**Computed change in volume per atom and distance to the site's neighbours for a set of point defects in crystals that contain nickel**

We start with 20 point defects in crystals that contain nickel. Their change in volume per atom and distance to the site's neighbours were calculated with PET-OMat-S in UPET 0.3.1, and the table shows the results.

```
crystal      crystal structure                                                                defect  change in volume (%)  mean distance to neighbours (Å)
Co3Ni4Cu                  P3m1                                                                25% Pd                 6.425                             2.61
Al4Ni3                    R-3m                                                              16.7% Au                 4.947                             2.78
CoNiSi4                 P4/mmm                                            Au-doped, cell of 24 atoms                 4.068                             2.51
Fe4CoNi3                  Cmmm                                                              16.7% Pt                 3.432                             2.58
Co2NiS4               I4_1/amd                                            Mg-doped, cell of 28 atoms                 3.049                             2.48
FeNi2Pt                   Cmmm                                                              12.5% Pd                 2.470                             2.66
NiPd                      R-3m                                                              12.5% In                 1.931                             2.70
Co2NiPtSi4                  Pm                                                                25% Al                 1.902                             2.52
Al4CoNi3                P4/mmm                     8.33% Pt, +1.5% biaxial strain in the (001) plane                 1.305                             2.71
FeNiSi4                   R-3m                                            Cr-doped, cell of 24 atoms                 1.144                             2.42
NiSi2                 fluorite                                            Ge-doped, cell of 24 atoms                 1.128                             2.40
MnFe2Co4Ni5               Pmmm                                                                25% Cu                 1.051                             2.53
Fe2Ni                   I4/mmm                                                              11.1% Zn                 0.925                             2.53
HfNiSi                   I-4m2  Al-doped, −0.75% biaxial strain in the (001) plane, cell of 24 atoms                 0.595                             2.53
Ni4Si3Ge                  Amm2                                                              8.33% Al                 0.426                             2.44
Ni2Cu2N                 P4/mmm                                                              8.33% Al                 0.411                             1.98
CoNi                    P4/mmm                                                              6.25% Fe                 0.278                             2.49
Ni5Pd                     C2/m                                            Co-doped, cell of 36 atoms                 0.008                             2.55
ZrNi2              cubic Laves                                                              12.5% Sc                -0.216                             2.91
FeNiPt2                 P4/mmm                                                                25% Cu                -0.703                             2.69
```

If you compare the distance to the site's neighbours with the change in volume per atom crystal by crystal, no clear trend appears. The distance to the site's neighbours is largest for ZrNi2 with 12.5% Sc (2.91 Å) and smallest for Ni2Cu2N with 8.33% Al (1.98 Å).